This table collects transverse speed of sound, mean nearest-neighbour distance and longitudinal speed of sound for 9 crystals of 5 elements, each calculated with MACE-MPA-0 in MACE.

```
crystal         structure  transverse speed of sound (km/s)  mean nearest-neighbour distance (Å)  longitudinal speed of sound (km/s)
GeSnBiSb3Te8           Pm                              1.22                               3.0048                                2.75
AlGaIn2Sb3As         Amm2                              2.04                               2.6561                                3.83
CdCu2SnSe2S2         Fmm2                              1.92                               2.4088                                3.95
Sc3Zr2HfFeTe2          Pm                              2.32                               2.8049                                4.26
MgHf2CdFe4Re4          P1                              2.27                               2.6469                                4.46
ZnCu2SiSe2S2           C2                              2.41                               2.2739                                4.77
Li2Ga2SiGe3O12         P1                              2.97                               1.7738                                5.89
Sr2MnInO5F           Pmmm                              3.45                               2.1315                                5.99
Y2Sc2AlInN6          P2/m                              4.43                               2.2701                                7.69
```

Y2Sc2AlInN6 and GeSnBiSb3Te8 mark the two ends of the range in longitudinal speed of sound, with 7.69 km/s and 2.75 km/s. As a rule, the entries with a higher transverse speed of sound are also those with a higher longitudinal speed of sound. The trend does not hold for AlGaIn2Sb3As and CdCu2SnSe2S2. Although the transverse speed of sound of AlGaIn2Sb3As is higher (2.04 km/s versus 1.92 km/s), its longitudinal speed of sound is lower (3.83 km/s versus 3.95 km/s). Averaged over the 3 crystals that contain indium, the longitudinal speed of sound is 5.84 km/s. The remaining crystals average 4.35 km/s.